This table covers 6 crystals of three elements. For each crystal it gives the degree of spin polarisation near the Fermi level, density of states near the Fermi level and net spin moment per atom. The values come from calculations with vdW-DF-C09, run in SIESTA 5.4.2. Before these calculations, the structures were relaxed with another method. That method was r2SCAN.

```
crystal  structure  degree of spin polarisation (%)  DOS within 0.2 eV of the Fermi level (states/eV per atom)  net moment per atom (μB)
SrRuO3      I4/mcm                            15.61                                                      0.592                      0.30
SrRuO3        Imma                            17.11                                                      0.518                      0.35
CoNiRu        C2/m                            17.44                                                      1.455                      0.61
Mn4C3O        R-3m                            18.50                                                      0.717                      1.22
ScFeCo        Imma                            35.18                                                      0.922                      0.90
LaFeCo        Imma                            48.10                                                      1.170                      0.89
```

Crystals with a larger net spin moment per atom mostly have a higher degree of spin polarisation near the Fermi level as well. Mn4C3O and LaFeCo go against this tendency. The net spin moment per atom of Mn4C3O is larger, at 1.22 μB against 0.89 μB. Yet its degree of spin polarisation near the Fermi level is lower, at 18.50 % against 48.10 %. Mn4C3O has the largest net spin moment per atom in the table, at 1.22 μB. SrRuO3 (I4/mcm) has the smallest, at 0.30 μB. The mean net spin moment per atom is 0.42 μB for the 3 crystals that contain ruthenium. It is 1.00 μB for all other crystals.